**Point defects in crystals that contain oxygen: gap between filled and empty levels and defect formation energy**

Listed below are 11 point defects in crystals that contain oxygen together with their gap between filled and empty levels and defect formation energy. The values come from r2SCAN calculations performed in the unnamed code.

```
crystal      crystal structure                                      defect  gap between filled and empty levels (eV)  defect formation energy (eV)
Zr2HfSiO8                 Cmmm                Hf vacancy, cell of 47 atoms                                      0.30                        15.715
In2Ge2O7                 Fd-3m           Cu interstitial, cell of 45 atoms                                      0.00                         4.475
In2O3                     Ia-3            O interstitial, cell of 41 atoms                                      1.37                         1.735
MgZnCd2S2O2               Amm2           Zn interstitial, cell of 33 atoms                                      0.24                         2.247
Al5HO8                  P6_3mc   O vacancy (site 2 of 4), cell of 27 atoms                                      3.46                         7.278
SiGeSn2O8                   P2  Sn vacancy (site 1 of 2), cell of 47 atoms                                      0.00                        11.850
ZrTi3O8                     Pm  Ti vacancy (site 2 of 3), cell of 23 atoms                                      0.59                        14.785
YNbO4                     P2/c           Cu interstitial, cell of 25 atoms                                      0.22                         4.114
GaInO3                     R-3           In interstitial, cell of 41 atoms                                      0.00                         6.710
Zn3Al2SnO8                  Cm            H interstitial, cell of 29 atoms                                      0.00                         1.824
Ba2LaTaO6                  R-3                Ba vacancy, cell of 39 atoms                                      0.00                         8.876
```

Comparing the gap between filled and empty levels with the defect formation energy across the table reveals no consistent pattern.

The defect energies are for neutral defects, with atoms exchanged with the pure elements.